Formation energies for a set of crystals of two elements

Table contents: formation energies of 12 crystals of two elements, from PBE calculations performed with GPAW. The mean atomic mass column is obtained from composition alone, not from the calculations.

```json
[
  {"crystal": "Hf5Te4", "structure": "I4/m", "mean atomic mass (u)": 156, "formation energy (eV/atom)": -0.647},
  {"crystal": "TaPd5", "structure": "F-43m", "mean atomic mass (u)": 119, "formation energy (eV/atom)": -0.093},
  {"crystal": "NaTl", "structure": "CsCl type", "mean atomic mass (u)": 114, "formation energy (eV/atom)": -0.106},
  {"crystal": "Fe3Pd", "structure": "C2/m", "mean atomic mass (u)": 68, "formation energy (eV/atom)": 0.169},
  {"crystal": "SiSe2", "structure": "P3_121", "mean atomic mass (u)": 62, "formation energy (eV/atom)": -0.304},
  {"crystal": "SiSe2", "structure": "rutile", "mean atomic mass (u)": 62, "formation energy (eV/atom)": -0.063},
  {"crystal": "Co2Cu", "structure": "I4/mcm", "mean atomic mass (u)": 60, "formation energy (eV/atom)": 0.401},
  {"crystal": "Mn3Ga", "structure": "Pm-3n", "mean atomic mass (u)": 59, "formation energy (eV/atom)": 0.017},
  {"crystal": "MgZn2", "structure": "C2/c", "mean atomic mass (u)": 52, "formation energy (eV/atom)": -0.040},
  {"crystal": "Mn3S4", "structure": "Fd-3m", "mean atomic mass (u)": 42, "formation energy (eV/atom)": -0.518},
  {"crystal": "FeB", "structure": "Cmcm", "mean atomic mass (u)": 33, "formation energy (eV/atom)": -0.358},
  {"crystal": "CoH3", "structure": "R-3c", "mean atomic mass (u)": 15, "formation energy (eV/atom)": 0.297}
]
```

Among the listed crystals, formation energy is highest for Co2Cu (0.401 eV/atom) and lowest for Hf5Te4 (-0.647 eV/atom). Formation energy and mean atomic mass show no systematic correlation here.